# Films that contain germanium: surface energy and mean nearest-neighbour distance

The table below lists the surface energy and mean nearest-neighbour distance of 9 films that contain germanium, calculated with PET-OMAD-S in UPET.

```
crystal           crystal structure    film  surface energy (J/m²)  mean nearest-neighbour distance (Å)
HfPtGe2(010)                 Pmn2_1  11.5 Å                   1.32                                 2.60
W3Si4Ge2(100)                  C2/m   6.0 Å                   2.67                                 2.42
NaAlGe(100)                  P4/nmm  10.4 Å                   0.65                                 2.73
BeGeAs2(11-20)                  R3m   3.8 Å                   0.70                                 2.26
Sc2GeTe2Se2(010)               Imm2   8.5 Å                   0.33                                 2.66
Si2GeC(11-20)                   R3m   3.5 Å                   0.71                                 1.93
GeSb2Se4(11-20)                R-3m   7.6 Å                   0.07                                 2.50
Hf3Ge2(100)                  P4/mbm   7.1 Å                   2.16                                 2.67
TiGe2(001)                     Fddd  11.0 Å                   1.63                                 2.58
```

Of all the crystals here, W3Si4Ge2(100) has the highest surface energy (2.67 J/m²), while GeSb2Se4(11-20) has the lowest (0.07 J/m²). Knowing the surface energy of one of these crystals doesn't tell you much about its mean nearest-neighbour distance.